Listed here are 11 films that contain zinc together with their surface energy, electron affinity and mean nearest-neighbour distance, each value having been calculated at the PBEsol level in VASP.

| crystal | crystal structure | film | surface energy (J/m²) | electron affinity (eV) | mean nearest-neighbour distance (Å) |
|---|---|---|---|---|---|
| ZnO(100) | P4_2/mnm | 8.3 Å | 0.672 | 4.57 | 1.892 |
| MgZn2S3(11-20) | P3m1 | 3.9 Å | 0.432 | 3.26 | 2.251 |
| ZnHgSe2(11-20) | R3m | 10.4 Å | 0.240 | 4.60 | 2.469 |
| ZnSiN2(11-20) | R3m | 4.6 Å | 1.537 | 4.56 | 1.744 |
| ZnHgTeSe(11-20) | P3m1 | 4.3 Å | 0.190 | 3.66 | 2.470 |
| ZnS(11-20) | wurtzite | 9.5 Å | 0.476 | 3.51 | 2.277 |
| MgZnO2(10-10) | R-3m | 5.2 Å | 1.779 | 3.41 | 1.916 |
| HgZnTe2(11-20) | R3m | 6.7 Å | 0.243 | 4.00 | 2.643 |
| ZnTe(10-10) | P6_3mc | 7.4 Å | 0.371 | 3.75 | 2.548 |
| Zn5Te2Se3(100) | Imm2 | 8.2 Å | 0.351 | 3.64 | 2.439 |
| Zn6TeSe3S2(100) | C2 | 6.0 Å | 0.480 | 3.76 | 2.332 |

A higher surface energy is usually accompanied by a smaller mean nearest-neighbour distance in this table. Not every crystal fits. HgZnTe2(11-20) has a higher surface energy than ZnHgTeSe(11-20) (0.243 J/m² against 0.190 J/m²), but a larger mean nearest-neighbour distance (2.643 Å against 2.470 Å).

Similarly, whereas ZnTe(10-10) has a higher surface energy than ZnHgSe2(11-20) (0.371 J/m² and 0.240 J/m² respectively), the mean nearest-neighbour distance of ZnTe(10-10) is larger than that of ZnHgSe2(11-20), with values of 2.548 Å and 2.469 Å. Averaged over the 3 crystals that contain mercury, the surface energy is 0.224 J/m². For the remaining crystals the average is 0.762 J/m². Among the crystals in the table, MgZnO2(10-10) has the highest surface energy, at 1.779 J/m², while ZnHgTeSe(11-20) has the lowest, at 0.190 J/m².